Each row holds one of 9 crystals of space group P-6m2, with its Young's modulus, density and transverse speed of sound as calculated by PET-OMAD-S in UPET.

| crystal | Young's modulus (GPa) | density (g/cm³) | transverse speed of sound (km/s) |
|---|---|---|---|
| Mo2SiC | 362 | 7.9 | 4.26 |
| Ta2VN3 | 519 | 12.6 | 4.09 |
| Ta2NbCN2 | 437 | 12.6 | 3.72 |
| W2SiC | 400 | 13.7 | 3.40 |
| Nb4SeS3 | 190 | 7.2 | 3.18 |
| TiRuWC | 250 | 11.5 | 2.84 |
| Na2ZrWS4 | 92 | 5.1 | 2.64 |
| Al3Ag | 68 | 4.8 | 2.27 |
| InCuPd2 | 86 | 10.4 | 1.73 |

At 13.7 g/cm³, the density of W2SiC is the highest in the table. Al3Ag sits at the other end with 4.8 g/cm³. In most cases, a crystal whose Young's modulus is higher also has a higher density. The tendency does not hold for Nb4SeS3 and InCuPd2. Although Nb4SeS3 has a higher Young's modulus (190 GPa, against 86 GPa for InCuPd2), its density of 7.2 g/cm³ is lower than the 10.4 g/cm³ of InCuPd2. The mean density is 11.4 g/cm³ among the 4 crystals that contain carbon and 8.0 g/cm³ among the others. Whether all of these crystals can be made lies outside what these calculations show. Some are known only on paper.